For this report I calculated the mean nearest-neighbour distance, band gap, ionisation energy and electron affinity of 12 single layers with LAK, using VASP, and the results are collected in the table.

| crystal | mean nearest-neighbour distance (Å) | band gap (eV) | ionisation energy (eV) | electron affinity (eV) |
|---|---|---|---|---|
| LiIO4 | 1.815 | 3.42 | 8.997 | 5.6 |
| CoBr2 | 2.625 | 1.76 | 6.857 | 5.1 |
| Sb2Se3 | 2.877 | 0.93 | 5.714 | 4.8 |
| HfSe2 | 2.693 | 1.32 | 6.086 | 4.8 |
| SrBiTe2F | 2.820 | 0.83 | 5.426 | 4.6 |
| LiBiCl4 | 2.659 | 3.38 | 7.939 | 4.6 |
| PtSeS | 2.444 | 1.76 | 6.287 | 4.5 |
| InSe | 2.687 | 1.84 | 6.191 | 4.4 |
| BiCl3 | 2.753 | 3.93 | 8.230 | 4.3 |
| BiI3 | 3.144 | 2.93 | 6.832 | 3.9 |
| AlSe | 2.460 | 2.04 | 5.331 | 3.3 |
| GaN | 1.856 | 2.52 | 5.506 | 3.0 |

Of all the crystals in the table, BiCl3 has the largest band gap (3.93 eV) and SrBiTe2F the smallest (0.83 eV). When I compared the band gap with the ionisation energy, a larger band gap was most of the time linked to a higher ionisation energy. For AlSe and HfSe2, the relation is reversed. The band gap of AlSe is larger (2.04 eV against 1.32 eV), but its ionisation energy is lower (5.331 eV against 6.086 eV). The comparison of GaN with CoBr2 breaks the tendency too: GaN has a larger band gap, 2.52 eV rather than 1.76 eV, but an ionisation energy that is lower, 5.506 eV rather than 6.857 eV. If I only take the 5 crystals that contain selenium, the mean band gap is 1.58 eV. The other crystals give a mean of 2.68 eV.